**Calculated density of states near the Fermi level and formation energy for crystals of space group R3m that contain nitrogen**

Using Quantum ESPRESSO 7.5 with rev-vdW-DF2, the density of states near the Fermi level and formation energy were calculated for 11 crystals of space group R3m that contain nitrogen, and the results are collected in the table below. Unlike the other columns, the mean atomic mass was not calculated in the runs but simply worked out from the formula.

```
crystal      mean atomic mass (u)  DOS within 0.2 eV of the Fermi level (states/eV per atom)  formation energy (eV/atom)
AlAuIN                      91.21                                                      0.331                      -0.293
Al2Ga3As2N3                 45.50                                                      0.195                      -0.205
AlInBrN                     58.93                                                      0.205                      -0.178
Ga3In2As2N3                 63.07                                                      0.192                      -0.137
Ga3Sb2As2N3                 64.46                                                      0.199                      -0.132
GaInSbN                     80.08                                                      0.220                      -0.087
GaAuIN                     101.90                                                      0.338                       0.156
BaRuN2                      66.60                                                      0.527                       0.173
BSbN2                       40.15                                                      0.242                       0.268
InAuIN                     113.17                                                      0.337                       0.379
RuPbN2                      84.07                                                      0.620                       0.529
```

The density of states near the Fermi level and the formation energy seem to follow each other: in most cases, a crystal with a higher density of states near the Fermi level also has a higher formation energy. An exception is AlAuIN: its density of states near the Fermi level is higher than that of Ga3Sb2As2N3 (0.331 states/eV per atom against 0.199 states/eV per atom), yet its formation energy is lower (-0.293 eV/atom against -0.132 eV/atom).